This data set contains 7 sheets that contain selenium. For each, SIESTA with optB88-vdW provides the calculated effective hole mass and minimum direct gap. All structures use geometries that PBE+D3(BJ) relaxed beforehand.

| crystal | form | hole mass (mₑ) | minimum direct gap (eV) |
|---|---|---|---|
| GaInSe2 | single layer | 3.04 | 1.72 |
| MoSeS | 2 layers | 1.16 | 1.50 |
| W3MoSe2S6 | 2 layers | 0.94 | 1.44 |
| WSeS | 4 layers | 0.63 | 1.76 |
| Cu2WSe2S2 | 2 layers | 0.62 | 1.49 |
| Bi3SbTe5Se | 2 layers | 0.29 | 0.55 |
| Hf4Se5S3 | 2 layers | 0.20 | 0.60 |

The table's largest minimum direct gap belongs to WSeS (1.76 eV), its smallest to Bi3SbTe5Se (0.55 eV). In most cases, a crystal whose effective hole mass is larger also has a larger minimum direct gap. Compare MoSeS with WSeS: MoSeS has a larger effective hole mass (1.16 mₑ against 0.63 mₑ), and still its minimum direct gap is smaller (1.50 eV against 1.76 eV).